The table lists the surface energy and mean nearest-neighbour distance of 14 films that contain potassium. All values were calculated with r2SCAN in VASP 6.6.1.

```
crystal         crystal structure    film  surface energy (J/m²)  mean nearest-neighbour distance (Å)
KCSN(010)                    Pbcm   6.6 Å                    0.2                                1.688
KAsF6(11-20)                  R-3  11.1 Å                    0.1                                1.876
K2Zn6O7(110)             P4_2/mnm   7.7 Å                    1.1                                1.993
KNi2Sb2P2(100)               Immm  12.6 Å                    0.8                                2.424
RbKS3(100)                 Cmc2_1  14.7 Å                    0.3                                2.525
KZnP(11-20)              P6_3/mmc   6.1 Å                    0.6                                2.556
KInS2(11-20)                 R-3m   7.8 Å                    0.3                                2.679
KLuS2(11-20)                 R-3m   4.0 Å                    0.6                                2.707
CsKF2(110)                 P4/mmm  11.4 Å                    0.1                                2.739
KYS2(11-20)                  R-3m   8.1 Å                    0.7                                2.762
K2Au3(100)                   Immm   4.8 Å                    0.4                                3.025
KCdSb(100)                 P4/nmm   4.8 Å                    0.4                                3.053
KCl(110)                rock salt   8.8 Å                    0.3                                3.062
K2S(111)             antifluorite   8.5 Å                    0.2                                3.204
```

K2S(111) came out with the largest mean nearest-neighbour distance (3.204 Å), while KCSN(010) had the smallest (1.688 Å). Knowing the surface energy of a crystal here gave no clear indication of its mean nearest-neighbour distance.